**Point defects in crystals that contain oxygen: maximum gap near the Fermi level and maximum atomic spin moment**

Calculations with PBE+D3(BJ), run in CP2K, supplied the maximum gap near the Fermi level and maximum atomic spin moment of the 8 point defects in crystals that contain oxygen collected in the table below. The structures themselves were not optimized in this step but had already been relaxed with LDA.

```
crystal    crystal structure                                     defect  max. gap near the Fermi level (eV)  max. spin moment of an atom (μB)
Si2CO6                    C2           H interstitial, cell of 37 atoms                                3.13                              0.77
BaSrS2O6                  Pm                                   12.5% Bi                                3.80                              0.24
MgZnCd2O4               P3m1                 Cu-doped, cell of 32 atoms                                0.38                              0.64
CdCu2O4             I4_1/amd               Cd vacancy, cell of 27 atoms                                0.20                              0.33
Ge4SN4O                   Cm  N vacancy (site 2 of 2), cell of 29 atoms                                0.93                              0.33
SiO2                  P3_121           H interstitial, cell of 28 atoms                                3.59                              0.62
AlGa2InO6                 R3                 Cd-doped, cell of 40 atoms                                2.71                              0.13
LuAlO3                   R32                                    4.17% P                                1.73                              0.52
```

The maximum gap near the Fermi level and the maximum atomic spin moment show no clear connection in this table.